# Calculated mean nearest-neighbour distance, density and formation energy for crystals of space group P4/nmm that contain tin

I ran PET-OMat-S calculations in UPET 0.3.1 for 14 crystals of space group P4/nmm that contain tin, and the table collects the resulting mean nearest-neighbour distance, density and formation energy. The mean atomic mass is not a result of the calculations. I read it off the formula.

| crystal | mean nearest-neighbour distance (Å) | density (g/cm³) | mean atomic mass (u) | formation energy (eV/atom) |
|---|---|---|---|---|
| Cu2AuPdSn2 | 2.690 | 10.30 | 111.32 | -0.182 |
| CoAg2Sn | 2.727 | 9.63 | 98.35 | 0.086 |
| NiAg2Sn | 2.734 | 9.55 | 98.29 | -0.026 |
| BaAu2Sn2 | 2.972 | 9.37 | 153.74 | -0.624 |
| TiMnCo4Sn2 | 2.608 | 8.67 | 71.99 | -0.249 |
| TiVCo4Sn2 | 2.610 | 8.57 | 71.50 | -0.236 |
| ScHfSn | 3.009 | 8.08 | 114.05 | -0.492 |
| ZrCuSn2 | 2.821 | 7.99 | 98.05 | -0.330 |
| LaCu2Sn2 | 2.757 | 7.69 | 100.68 | -0.483 |
| SnPbSe2 | 3.026 | 6.94 | 120.96 | -0.500 |
| YTiSn | 2.982 | 5.84 | 85.16 | -0.548 |
| Al6AuSn | 2.876 | 5.47 | 59.70 | 0.014 |
| SnIBr | 3.277 | 4.90 | 108.50 | -0.676 |
| NaSnSb | 3.095 | 4.25 | 87.82 | -0.130 |

Crystals with a larger mean nearest-neighbour distance mostly turn out to have a lower density. The rule does not hold for CoAg2Sn compared with TiMnCo4Sn2. Its mean nearest-neighbour distance is larger (2.727 Å versus 2.608 Å), but its density is higher (9.63 g/cm³ versus 8.67 g/cm³). SnIBr has the largest mean nearest-neighbour distance here (3.277 Å), while TiMnCo4Sn2 sits at the other end with 2.608 Å. BaAu2Sn2 and YTiSn have almost the same mean nearest-neighbour distance, 2.972 Å and 2.982 Å, but clearly different densities: 9.37 g/cm³ and 5.84 g/cm³.